Calculated mean nearest-neighbour distance, maximum zone-centre phonon frequency without LO shift and elastic constant C44 of crystals of three elements

Using PET-OMat-S in UPET, I worked out the mean nearest-neighbour distance, maximum zone-centre phonon frequency without LO shift and elastic constant C44 for 13 crystals of three elements, and these calculated values make up the table below.

```
crystal                   mean nearest-neighbour distance (Å)  max. phonon at Γ, no LO shift (cm⁻¹)  C44 (GPa)
InFe3C (Pm-3m)                                         2.0850                                569.26      82.10
AlGaRu2 (Heusler)                                      2.6119                                302.96     114.65
AlInS3 (R3c)                                           2.4470                                348.48      28.99
Ca3SeS2 (P-3m1)                                        2.8889                                296.97      41.14
YMnS3 (cubic perovskite)                               2.4860                                387.60      19.16
NaCuSe (P4/nmm)                                        2.7027                                176.49      20.30
Zr6GeBi2 (P-62m)                                       2.8758                                277.25      53.51
CdSnSb2 (R3m)                                          2.8437                                172.53       9.62
Al2TeC (R3m)                                           2.1558                                672.05      18.95
TaW6Mo (R-3m)                                          2.7448                                227.30     132.42
KVS2 (R3m)                                             2.6325                                292.89      28.78
Co3Ge2Se2 (R-3m)                                       2.3784                                364.77      59.87
MnGa2Cu (P4/mmm)                                       2.6331                                235.66      47.85
```

The elastic constant C44 is highest for TaW6Mo, at 132.42 GPa, and lowest for CdSnSb2, at 9.62 GPa. In this table there is no clear relationship between the maximum zone-centre phonon frequency without LO shift and the elastic constant C44.